### Computed maximum gap near the Fermi level and substitution energy of selected point defects in crystals that contain titanium

The following maximum gap near the Fermi level and substitution energy of 10 point defects in crystals that contain titanium come from calculations I ran in the unnamed code with r2SCAN+D3(BJ).

```
crystal    crystal structure                      defect  max. gap near the Fermi level (eV)  substitution energy (eV)
Ba2ZrTiO6              Fm-3m  Cl-doped, cell of 40 atoms                               2.744                     4.023
SrTiO3                I4/mcm   C-doped, cell of 40 atoms                               1.249                     8.720
TiO2                I4_1/amd  Cu-doped, cell of 54 atoms                               1.621                    10.543
TiS3                  P2_1/m   N-doped, cell of 32 atoms                               0.421                     2.730
SrCaTi2O6              I-42m  La-doped, cell of 40 atoms                               2.745                    −1.052
Ti4Bi2O11               C2/m  Se-doped, cell of 34 atoms                               2.338                     5.266
TiAl2O5                 Cmcm  Sn-doped, cell of 48 atoms                               3.481                     5.798
TiSnSe2S2               P3m1  Sb-doped, cell of 24 atoms                               0.323                     3.459
TiS2               CdI2 type  Br-doped, cell of 27 atoms                               0.375                    −0.308
Sr2TiO4               I4/mmm   W-doped, cell of 63 atoms                               2.445                     4.131
```

At the top end of maximum gap near the Fermi level is Sn-doped TiAl2O5 with 3.481 eV. At the bottom end is Sb-doped TiSnSe2S2 with 0.323 eV. Sorting by maximum gap near the Fermi level does not bring the substitution energy into any clear order. Taking only the 3 crystals that contain sulfur, the mean maximum gap near the Fermi level is 0.373 eV, compared with 2.375 eV for all other entries. Cl-doped Ba2ZrTiO6 and La-doped SrCaTi2O6 have nearly the same maximum gap near the Fermi level (2.744 eV and 2.745 eV) but clearly different substitution energy (4.023 eV and −1.052 eV). Each defect is neutral, and its energy assumes that atoms are exchanged with the pure elements.